### Distance to the site's neighbours and change in volume per atom of tellurium-doped crystals

This table holds calculated distance to the site's neighbours and change in volume per atom for 11 tellurium-doped crystals. The method was Stillinger-Weber, run in LAMMPS 22 Jul 2025.

```
crystal,crystal structure,defect,mean distance to neighbours (Å),change in volume (%)
Cd6SeS5,Cm,"Te-doped, cell of 24 atoms",2.7132,2.784
CdS,zinc blende,"Te-doped, cell of 32 atoms",2.7117,2.038
Cd2SeS,P3m1,"Te-doped, cell of 36 atoms",2.7252,1.198
CdZnS2,P3m1,"Te-doped, cell of 36 atoms",2.6370,2.263
Cd4Hg2SeS5,Cm,"Te-doped, cell of 36 atoms",2.7238,1.755
Cd3SeS2,Cm,"Te-doped, cell of 36 atoms",2.7171,1.207
Cd3Hg3Se5S,P3m1,"Te-doped, cell of 36 atoms",2.7465,1.181
ZnCdSe2,P3m1,"Te-doped, cell of 32 atoms",2.6634,1.452
CdHg2Se2S,Cmc2_1,"Te-doped, cell of 36 atoms",2.7391,1.739
ZnS,P6_3mc,"Te-doped, cell of 32 atoms",2.5549,3.248
CdSe,zinc blende,"Te-doped, cell of 32 atoms",2.7510,1.285
```

The distance to the site's neighbours ranges from 2.5549 Å for Te-doped ZnS to 2.7510 Å for Te-doped CdSe. Here change in volume per atom and distance to the site's neighbours mostly move in opposite directions. A larger change in volume per atom usually comes with a smaller distance to the site's neighbours. Te-doped CdHg2Se2S is an exception. Its change in volume per atom is larger than that of Te-doped Cd3SeS2 (1.739 % against 1.207 %). Yet its distance to the site's neighbours is larger: 2.7391 Å against 2.7171 Å. 3 crystals in the table contain zinc. Their mean distance to the site's neighbours is 2.6184 Å. The rest average 2.7285 Å.